Crystals that contain oxygen: calculated volume per atom and density

Below are calculated values of the volume per atom and density for 11 crystals that contain oxygen. The method is revPBE+D3(BJ), and the program is the unnamed code. Unlike the other columns, the mean atomic mass comes from the formula alone.

<table>
<tr><th>crystal</th><th>structure</th><th>mean atomic mass (u)</th><th>volume per atom (Å³)</th><th>density (g/cm³)</th></tr>
<tr><td>Sr3SnO</td><td>Pm-3m</td><td>79.5</td><td>26.7</td><td>5.0</td></tr>
<tr><td>TiO2</td><td>P4_2/mnm</td><td>26.6</td><td>10.4</td><td>4.2</td></tr>
<tr><td>SnO2</td><td>rutile</td><td>50.2</td><td>12.4</td><td>6.7</td></tr>
<tr><td>PbTiO3</td><td>cubic perovskite</td><td>60.6</td><td>12.2</td><td>8.2</td></tr>
<tr><td>CeO2</td><td>fluorite</td><td>57.4</td><td>13.4</td><td>7.1</td></tr>
<tr><td>HfO2</td><td>P4_2/nmc</td><td>70.2</td><td>11.2</td><td>10.4</td></tr>
<tr><td>HfSiO4</td><td>I4_1/amd</td><td>45.1</td><td>10.9</td><td>6.9</td></tr>
<tr><td>NaFeO2</td><td>R-3m</td><td>27.7</td><td>10.7</td><td>4.3</td></tr>
<tr><td>CrPdO2</td><td>R-3m</td><td>47.6</td><td>11.2</td><td>7.0</td></tr>
<tr><td>BaTiO3</td><td>P4mm</td><td>46.6</td><td>12.9</td><td>6.0</td></tr>
<tr><td>CO2</td><td>I-42d</td><td>14.7</td><td>7.8</td><td>3.1</td></tr>
</table>

The volume per atom ranges from 7.8 Å³ for CO2 to 26.7 Å³ for Sr3SnO. The volume per atom and the mean atomic mass tend to rise together. Where the volume per atom is larger, the mean atomic mass is mostly higher too. BaTiO3 and HfO2 go against this tendency. The volume per atom of BaTiO3 is larger, 12.9 Å³ against 11.2 Å³. Yet its mean atomic mass is lower, 46.6 u against 70.2 u.